Below are the effective electron mass, mean nearest-neighbour distance, density and band gap for 11 crystals of space group Cmcm that contain oxygen. All values come from PBEsol calculations that I ran in Quantum ESPRESSO 7.5.

| crystal | electron mass (mₑ) | mean nearest-neighbour distance (Å) | density (g/cm³) | band gap (eV) |
|---|---|---|---|---|
| MnSO4 | 1.7 | 1.58 | 3.47 | 1.28 |
| VMnCuO4 | 1.6 | 1.82 | 5.00 | 0.39 |
| TaCuO3 | 1.6 | 1.90 | 6.52 | 1.28 |
| KAuO2 | 1.2 | 2.17 | 5.82 | 1.50 |
| LiClO4 | 0.8 | 1.55 | 2.42 | 5.96 |
| Ag2SiO3 | 0.7 | 1.81 | 5.69 | 0.97 |
| Li2SO4 | 0.7 | 1.63 | 2.69 | 6.23 |
| CaZrO3 | 0.6 | 2.14 | 4.61 | 3.57 |
| Li4SiO4 | 0.6 | 1.77 | 2.46 | 5.37 |
| RbClO4 | 0.6 | 1.70 | 2.59 | 5.63 |
| Al2SnO5 | 0.4 | 1.89 | 4.75 | 3.26 |

The band gap ranges from 0.39 eV for VMnCuO4 to 6.23 eV for Li2SO4. I see a tendency for the density to run against the band gap: where the band gap is larger, the density is mostly lower.

One exception is TaCuO3: its band gap is larger than that of VMnCuO4 (1.28 eV against 0.39 eV), yet its density is higher (6.52 g/cm³ against 5.00 g/cm³). Crystals that contain lithium (3 of them) average 5.85 eV in band gap, while the remaining ones average 2.23 eV.